**Silicon vacancies: maximum gap near the Fermi level, outward shift of the neighbours and maximum shift of a host atom**

For each of 13 silicon vacancies, the table shows the maximum gap near the Fermi level, outward shift of the neighbours and maximum shift of a host atom. These figures were computed with PBEsol, using VASP.

```
crystal    crystal structure                                                               defect  max. gap near the Fermi level (eV)  mean outward shift of neighbours (Å)  max. shift of a host atom (Å)
Si3N4                   P31c                           Si vacancy (site 1 of 2), cell of 27 atoms                               2.668                                  0.47                          1.072
HfSi2N4                  R3m                           Si vacancy (3-fold site), cell of 27 atoms                               1.936                                  0.36                          1.174
Si4SnC5                  R3m                           Si vacancy (site 4 of 4), cell of 39 atoms                               0.647                                  0.27                          0.325
SiC                      R3m                           Si vacancy (site 3 of 5), cell of 39 atoms                               0.585                                  0.26                          0.316
Zn2SiGeN4                 Pc                                         Si vacancy, cell of 31 atoms                               1.874                                  0.22                          0.279
Si5GeN8                F-43m                           Si vacancy (6-fold site), cell of 27 atoms                               2.475                                  0.16                          0.216
HfSi3O8                   C2                           Si vacancy (site 2 of 2), cell of 23 atoms                               3.342                                 -0.07                          1.355
HfSi5N8                  I-4                           Si vacancy (site 1 of 2), cell of 27 atoms                               1.045                                 -0.12                          0.875
SiO2                      C2                           Si vacancy (site 1 of 2), cell of 35 atoms                               3.414                                 -0.17                          0.947
LaTaSi2O8              I-4m2                           Si vacancy (site 1 of 2), cell of 35 atoms                               1.863                                 -0.22                          0.529
Si3GeO8                   C2                           Si vacancy (site 2 of 2), cell of 23 atoms                               2.747                                 -0.24                          0.908
TiSi2O6                 C222                                         Si vacancy, cell of 35 atoms                               2.631                                 -0.30                          1.210
ZnSiAs2                I-42d  Si vacancy, −1% biaxial strain in the (001) plane, cell of 31 atoms                               0.731                                 -0.30                          0.307
```

Crystals that contain oxygen, 5 in all, average -0.20 Å in outward shift of the neighbours, against 0.17 Å for the rest. The outward shift of the neighbours and the maximum gap near the Fermi level show no clear relation in this table.